# Calculated mean nearest-neighbour distance, ionisation energy and band gap for films with (001) faces

For 7 films with (001) faces, the table gives the mean nearest-neighbour distance, ionisation energy and band gap as calculated with HSE06. The calculations were run in VASP.

```
crystal         crystal structure    film  mean nearest-neighbour distance (Å)  ionisation energy (eV)  band gap (eV)
SiN2(001)                    Pa-3   6.7 Å                                 1.58                    6.62            4.7
Ta2O5(001)                   C2/c   8.0 Å                                 1.84                    9.49            4.5
Ta2ZnO6(001)             P4_2/mnm  13.7 Å                                 1.91                    8.33            4.2
TlCl(001)               rock salt  15.8 Å                                 3.12                    5.94            3.5
LiInSi2O6(001)               C2/c   7.6 Å                                 1.68                    7.08            3.3
AgPbAsS3(001)              P2_1/c  10.8 Å                                 2.39                    5.94            2.4
RhSbS(001)                  P2_13   6.0 Å                                 2.36                    5.23            0.9
```

SiN2(001) has the largest band gap in the table, 4.7 eV, and RhSbS(001) the smallest, 0.9 eV. Looking down the columns, the crystals with the higher ionisation energy usually also have the larger band gap. Compare Ta2ZnO6(001) and SiN2(001): the ionisation energy is higher for Ta2ZnO6(001) (8.33 eV, against 6.62 eV), but the band gap is smaller (4.2 eV, against 4.7 eV). If you separate the 3 crystals that contain oxygen from the others, the mean band gap comes to 4.0 eV for them and 2.9 eV for the rest.